The table below lists the shear modulus and minimum optical phonon frequency of 11 crystals of space group C2 that contain sulfur, calculated with SevenNet-l3i5 in SevenNet.

| crystal | shear modulus (GPa) | min. optical phonon at Γ (cm⁻¹) |
|---|---|---|
| In4SeS5 | 17 | 42.8 |
| In2Cu2SeS3 | 20 | 59.1 |
| Si4Se7S | 13 | 40.1 |
| SiGe3S8 | 15 | 34.9 |
| VSn3Se2S6 | 17 | 43.5 |
| SiGeS2O2 | 22 | 61.4 |
| Sn4Se7S | 5 | 23.0 |
| MgGa2Se2S2 | 18 | 81.6 |
| HfSn3Se2S6 | 18 | 46.2 |
| Ga2NiSe2S2 | 17 | 65.8 |
| PtSn3Se2S6 | 18 | 55.8 |

On the whole, the shear modulus tends to rise with the minimum optical phonon frequency. For Ga2NiSe2S2 and HfSn3Se2S6 the pattern is reversed: Ga2NiSe2S2 has the higher minimum optical phonon frequency (65.8 cm⁻¹ vs 46.2 cm⁻¹) but the lower shear modulus (17 GPa vs 18 GPa). In terms of minimum optical phonon frequency, the extremes are MgGa2Se2S2 (81.6 cm⁻¹) and Sn4Se7S (23.0 cm⁻¹).